Table of bulk modulus, Grüneisen parameter and heat capacity at 300 K for crystals that contain gold

The table lists bulk modulus, Grüneisen parameter and heat capacity at 300 K for 13 crystals that contain gold, calculated at the PET-OMAD-S level with UPET 0.3.1.

\begin{tabular}{lrrrr}
\hline
crystal & structure & bulk modulus (GPa) & Grüneisen parameter at 300 K & isobaric heat capacity at 300 K (J/(K·mol of atoms)) \\
\hline
RbAuTe & P6\_3/mmc & 30.5 & 1.2 & 25.12 \\
HfAu2 & I4/mmm & 164.3 & 2.4 & 25.03 \\
Zn2AgAu & Heusler & 119.0 & 2.9 & 25.60 \\
Li2InAu & F-43m & 60.8 & 1.7 & 23.44 \\
Sc3Au2Rh & P-3m1 & 117.9 & 1.9 & 24.34 \\
CuAuSn & I4/mmm & 102.3 & 2.6 & 25.44 \\
AuSb2 & Pa-3 & 81.6 & 1.6 & 24.67 \\
LuAu & CsCl type & 96.3 & 2.2 & 25.44 \\
Au3Pt & Cu3Au type & 187.4 & 2.9 & 25.24 \\
ZrInAu2 & Heusler & 128.7 & 2.6 & 25.22 \\
LiAlAu2 & Heusler & 102.7 & 2.4 & 23.66 \\
Li2AgAu & Heusler & 59.1 & 2.1 & 23.25 \\
AuPt & P4/mmm & 218.1 & 2.9 & 25.01 \\
\hline
\end{tabular}

- The bulk moduli span 30.5 GPa (RbAuTe) to 218.1 GPa (AuPt).
- The bulk modulus tends to follow the Grüneisen parameter: a larger Grüneisen parameter usually comes with a higher bulk modulus.
- Compare Zn2AgAu with HfAu2: the Grüneisen parameter is 2.9 against 2.4, while the bulk modulus is 119.0 GPa against 164.3 GPa, so the bulk modulus of Zn2AgAu is lower despite its larger Grüneisen parameter.
- Averaged over the 3 crystals that contain lithium, the bulk modulus is 74.2 GPa, compared with 124.6 GPa for the rest.